### Calculated outward shift of the neighbours, maximum atomic spin moment and density of states near the Fermi level for iron vacancies

Listed below are 15 iron vacancies together with their outward shift of the neighbours, maximum atomic spin moment and density of states near the Fermi level. All values were obtained from PBEsol calculations performed in VASP.

| crystal | crystal structure | defect | mean outward shift of neighbours (Å) | max. spin moment of an atom (μB) | DOS within 0.4 eV of the Fermi level (states/eV per atom) |
|---|---|---|---|---|---|
| MnFeNi | P3m1 | Fe vacancy, cell of 26 atoms | -0.007 | 0.5 | 1.5 |
| YScFe4 | F-43m | Fe vacancy, cell of 23 atoms | 0.074 | 1.7 | 1.0 |
| FeCo | P4/mmm | Fe vacancy, −3.6% biaxial strain in the (001) plane, cell of 31 atoms | -0.030 | 2.7 | 0.8 |
| LiFeAs | P4/nmm | Fe vacancy, cell of 23 atoms | -0.092 | 1.3 | 0.6 |
| Fe2Ni3Pt3 | P-4m2 | Fe vacancy (next to 8 Ni and 4 Pt), −2% biaxial strain in the (001) plane, cell of 31 atoms | -0.013 | 3.1 | 1.0 |
| AlFe3H | Pm-3m | Fe vacancy, cell of 39 atoms | -0.360 | 2.1 | 0.7 |
| Li3FeN2 | Ibam | Fe vacancy, cell of 23 atoms | 0.151 | 1.4 | 0.3 |
| ScHfFe4 | F-43m | Fe vacancy, cell of 23 atoms | -0.006 | 1.6 | 1.0 |
| Fe4SbAs | P4mm | Fe vacancy (next to 4 As, 4 Fe and 1 Sb), cell of 23 atoms | -0.039 | 2.4 | 1.0 |
| Fe | bcc | Fe vacancy, cell of 31 atoms | -0.063 | 2.2 | 1.0 |
| FePt | P4/mmm | Fe vacancy, cell of 31 atoms | -0.022 | 2.9 | 1.1 |
| Na2ZnFeAs2 | P-4m2 | Fe vacancy, cell of 23 atoms | -0.005 | 2.7 | 0.5 |
| Fe3Pt | Cu3Au type | Fe vacancy (site 1 of 2), cell of 31 atoms | -0.051 | 2.7 | 1.1 |
| FeNi | P4/mmm | Fe vacancy, −4.5% biaxial strain in the (001) plane, cell of 31 atoms | -0.042 | 2.6 | 1.0 |
| Fe3Ge | Cu3Au type | Fe vacancy, cell of 31 atoms | -0.034 | 2.2 | 0.8 |

Within the present data, the density of states near the Fermi level gives little indication of the maximum atomic spin moment. Averaged over the 3 crystals that contain platinum, the maximum atomic spin moment is 2.9 μB, while the remaining crystals average 2.0 μB. Of the crystals listed, the Fe vacancy in Fe2Ni3Pt3 has the largest maximum atomic spin moment (3.1 μB) and the Fe vacancy in MnFeNi the smallest (0.5 μB).